**Calculated elastic constant C33 and volume per atom of crystals of two elements**

We ran PET-OMat-S calculations in UPET for 14 crystals of two elements. The table gives the resulting elastic constant C33 and volume per atom for each of them.

```
crystal            C33 (GPa)  volume per atom (Å³)
La5Sn3 (P6_3/mcm)         50                  34.3
CaMg2 (P6_3/mmc)          50                  28.2
La3Co2 (R-3)              55                  24.8
Si5Ge (I-4m2)            140                  20.9
Hf5S4 (I4/m)             190                  19.4
Zn3Pt2 (P6_3/mmc)        193                  17.7
Ta3Mo2 (I4/mmm)          328                  17.1
AgMo (R-3m)              242                  16.5
SnC (wurtzite)           276                  16.4
Li9Si4 (P6_3/mmc)        126                  14.9
NiIr5 (P-6m2)            511                  14.0
MnSi2 (P4/mmm)           350                  13.3
Co2Ni (I4/mcm)           308                  11.5
MnCo3 (P4/mmm)           190                  11.4
```

The largest volume per atom belongs to La5Sn3 and the smallest volume per atom to MnCo3, with 34.3 Å³ and 11.4 Å³ respectively. Sorting the table by volume per atom shows that the elastic constant C33 mostly goes the other way, so a larger volume per atom tends to go with a lower elastic constant C33.

Compare Ta3Mo2 with MnCo3: the volume per atom is larger for Ta3Mo2 (17.1 Å³ against 11.4 Å³), while the elastic constant C33 is higher (328 GPa against 190 GPa). Zn3Pt2 does not follow the tendency either. Its volume per atom of 17.7 Å³ is larger than the 14.9 Å³ of Li9Si4, while its elastic constant C33 of 193 GPa is higher than that of Li9Si4, which is 126 GPa.